We calculated the volume per atom, formation energy and density of 14 crystals that contain nitrogen. The calculations used LDA and were run in GPAW. The mean atomic mass is not a result of the calculations. It follows from the formula.

```
crystal   structure  mean atomic mass (u)  volume per atom (Å³)  formation energy (eV/atom)  density (g/cm³)
KNaH4N2          Pm                    12                 10.64                      −0.503            1.837
B3PN2         P-6m2                    15                 11.01                      −0.166            2.299
B2PN           Amm2                    17                 11.79                      −0.337            2.346
Si2N2O       Cmc2_1                    20                 11.84                      −1.914            2.810
AlP2N3        P-3m1                    22                 11.71                      −0.175            3.094
Si2GeN4      P2_1/m                    26                 10.96                      −1.038            4.000
ScN       rock salt                    29                 10.81                      −2.323            4.530
Ge2N2O       Cmc2_1                    38                 13.64                      −0.789            4.609
NbVCN          P3m1                    42                  9.42                      −0.965            7.488
SrCaZnN2       Cmcm                    44                 16.59                      −0.870            4.426
NbN         WC type                    53                 10.37                      −1.590            8.557
Nb8C3N3        C222                    59                 11.73                      −1.003            8.304
WMo3N4        P-3m1                    66                  9.62                      −0.783           11.392
TaNbN2         P2/m                    75                 10.24                      −1.380           12.243
```

- At the top of the range in density is TaNbN2, with 12.243 g/cm³. At the bottom is KNaH4N2, with 1.837 g/cm³.
- As a tendency, the mean atomic mass is higher in crystals whose density is higher.
- Ge2N2O and SrCaZnN2 break the tendency. With 4.609 g/cm³, Ge2N2O has a higher density than SrCaZnN2, which has 4.426 g/cm³. Yet the mean atomic mass of Ge2N2O, 38 u, is lower than that of SrCaZnN2, 44 u.
- Why is SrCaZnN2 less dense than Ge2N2O? Its atoms are heavier, but they need more space. The volume per atom is 16.59 Å³ for SrCaZnN2 and 13.64 Å³ for Ge2N2O. This explains the result.
- Of the crystals in the table, 4 contain niobium. They average 9.148 g/cm³ in density. The remaining crystals average 4.134 g/cm³.